# Comparison of crystals that contain manganese by mean nearest-neighbour distance and density

For 17 crystals that contain manganese, the mean nearest-neighbour distance and density given below were calculated with PBEsol in GPAW. The mean atomic mass is not a calculated result but follows directly from the chemical formula.

| crystal | structure | mean atomic mass (u) | mean nearest-neighbour distance (Å) | density (g/cm³) |
|---|---|---|---|---|
| NbMn | Cmmm | 74 | 2.558 | 8.7 |
| MnAlMo | I4mm | 59 | 2.505 | 7.4 |
| Mn2PCl | Cm | 44 | 2.242 | 5.1 |
| MnSe | zinc blende | 67 | 2.520 | 4.5 |
| Mn2Au | Fmmm | 102 | 2.576 | 11.9 |
| Mn2Pd5Pt | P4/mmm | 105 | 2.723 | 12.1 |
| NaMnF3 | cubic perovskite | 27 | 2.249 | 3.1 |
| MnFe2Ni3 | P4/mmm | 57 | 2.453 | 8.8 |
| MnZnTe2 | P-4m2 | 94 | 2.647 | 5.4 |
| MnS2 | Fd-3m | 40 | 2.308 | 3.9 |
| MnFe3N | P4/mmm | 47 | 2.013 | 7.5 |
| MnMo6Se8 | R-3 | 84 | 2.510 | 7.2 |
| MnFe2Si | Heusler | 49 | 2.400 | 7.6 |
| MnFeCo2 | P4/mmm | 57 | 2.442 | 8.5 |
| MnMo | P4/mmm | 75 | 2.567 | 9.6 |
| MgMnSb2 | P4/nmm | 81 | 2.832 | 6.3 |
| LaMn4Ga8 | I4/mmm | 70 | 2.626 | 7.6 |

Ordered by mean atomic mass, the crystals fall roughly into the same order of mean nearest-neighbour distance. MnMo6Se8 is an exception: its mean atomic mass is higher than that of LaMn4Ga8 (84 u against 70 u), yet its mean nearest-neighbour distance is smaller (2.510 Å against 2.626 Å). At the top of the mean nearest-neighbour distance scale stands MgMnSb2 with 2.832 Å, at the bottom MnFe3N with 2.013 Å.